The table lists the elastic constant C13, elastic constant C33 and Young's modulus of 18 crystals of space group I-42m, calculated with PET-MAD-S 1.6 in UPET.

```
crystal     C13 (GPa)  C33 (GPa)  Young's modulus (GPa)
MgZn3Se4         46.2      79.19                     68
HfZnCu2Se4       57.3      78.14                     42
Si7Pb            54.1     118.76                    112
Li2HgPbTe4       21.7      30.37                     23
TiAg4Se4         36.1      50.88                     31
AlCd2AgSe4       44.8      61.29                     45
HfBeAg2S4        55.9      82.39                     38
Cu2ZnSnS4        60.7      97.50                     77
TiZnCu2Se4       58.6      82.77                     50
Cu2AgSbS4        59.1      82.97                     60
ZrZnCu2Se4       57.1      76.32                     36
Zn2AlAgSe4       48.7      75.24                     60
MgCu2GeSe4       49.7      75.13                     59
Cu2HgSiS4        61.7      90.49                     75
LiCu2SbS4        48.7      80.54                     62
Ca2InAgSe4       37.0      41.44                     12
TiZnCu2S4        71.8      98.20                     58
Li2CdSiS4        33.9      52.80                     53
```

Crystals with a higher elastic constant C33 tend to have a higher Young's modulus as well. The trend does not hold for HfBeAg2S4 and MgCu2GeSe4. Although the elastic constant C33 of HfBeAg2S4 is higher (82.39 GPa compared with 75.13 GPa), its Young's modulus is lower, at 38 GPa against 59 GPa. Values of the Young's modulus lie between 12 GPa, for Ca2InAgSe4, and 112 GPa, for Si7Pb.